The change in volume per atom and distance to the site's neighbours of 12 selenium-doped crystals were computed with PET-OMat-S in UPET. The table collects the results.

```
crystal	crystal structure	defect	change in volume (%)	mean distance to neighbours (Å)
GaIn3BiAs3	Amm2	Se-doped, cell of 32 atoms	1.122	2.816
ZrTiN	Cmmm	Se-doped, cell of 24 atoms	5.763	2.431
Al3AsP2	P3m1	Se-doped, cell of 24 atoms	-0.183	2.539
AlN	zinc blende	Se-doped, cell of 32 atoms	4.631	2.301
Ba3ZnN2O	P4/mmm	Se-doped, cell of 28 atoms	5.064	2.241
Y2O3	P-3m1	Se-doped, cell of 45 atoms	3.553	2.768
ZrSO	P2_13	Se-doped, cell of 24 atoms	0.844	2.982
SrCuP	P6_3/mmc	Se-doped, cell of 24 atoms	1.668	2.596
ScIn3S6	R3	Se-doped, cell of 30 atoms	0.864	2.743
Fe2TeO6	P4_2/mnm	Se-doped, cell of 36 atoms	-1.641	1.856
Ga3In3Sb2As4	P3m1	Se-doped, cell of 36 atoms	-0.361	2.650
Mg3BN3	P6_3/mmc	Se-doped, cell of 56 atoms	3.407	2.438
```

At 2.982 Å, the distance to the site's neighbours of Se-doped ZrSO is the largest in the set. The distance to the site's neighbours of Se-doped Fe2TeO6 is the smallest, at 1.856 Å. Across the table, the change in volume per atom does not predict the distance to the site's neighbours in any clear way. The mean distance to the site's neighbours is 2.736 Å over the 3 crystals that contain indium and 2.461 Å over the remaining ones.